# Band gaps for a set of crystals that contain oxygen

Below are band gaps of 19 crystals that contain oxygen, calculated with r2SCAN+SOC using the unnamed code. Geometries come from a prior relaxation with PBEsol. The column of mean atomic mass is taken from the formulas alone.

| crystal | structure | mean atomic mass (u) | band gap (eV) |
|---|---|---|---|
| SnO2 | Pbcn | 50 | 2.01 |
| Li7TaO6 | R3 | 23 | 4.95 |
| YBiSbBrO4 | I4/mmm | 70 | 1.17 |
| InCuO2 | P3m1 | 53 | 0.00 |
| GeO2 | P3_121 | 35 | 3.86 |
| Li7BiO6 | R3 | 25 | 2.70 |
| ZnCoPt2O4 | P2/m | 72 | 0.00 |
| ZnSiO3 | R-3 | 28 | 4.71 |
| WO2 | rutile | 72 | 0.00 |
| Ta3NbO10 | Amm2 | 57 | 3.20 |
| ZrO2 | P2_1/c | 41 | 4.16 |
| Sr3Zr2TiO9 | Cmmm | 42 | 3.03 |
| SrNiTeO | Cmcm | 72 | 0.00 |
| ZrHfTi2O8 | Pmm2 | 41 | 2.46 |
| CdCu3O4 | Pm | 46 | 0.00 |
| SrZnOsO4 | I4mm | 58 | 0.00 |
| LiGaCo2O4 | C2/m | 32 | 0.00 |
| Ba2CaNb3O9 | Cmmm | 49 | 0.00 |
| Mg3Zn2HgO6 | C2 | 42 | 1.37 |

Ta3NbO10 and SrZnOsO4 have nearly the same mean atomic mass, 57 u and 58 u, but clearly different band gaps, 3.20 eV and 0.00 eV. As a rule, the entries with a higher mean atomic mass are those with a smaller band gap. The trend does not hold for Ta3NbO10 and LiGaCo2O4. Although the mean atomic mass of Ta3NbO10 is higher (57 u versus 32 u), its band gap is larger (3.20 eV versus 0.00 eV). Split by whether they contain zirconium, the crystals differ in mean band gap: 3.22 eV for those 3, 1.50 eV for the others.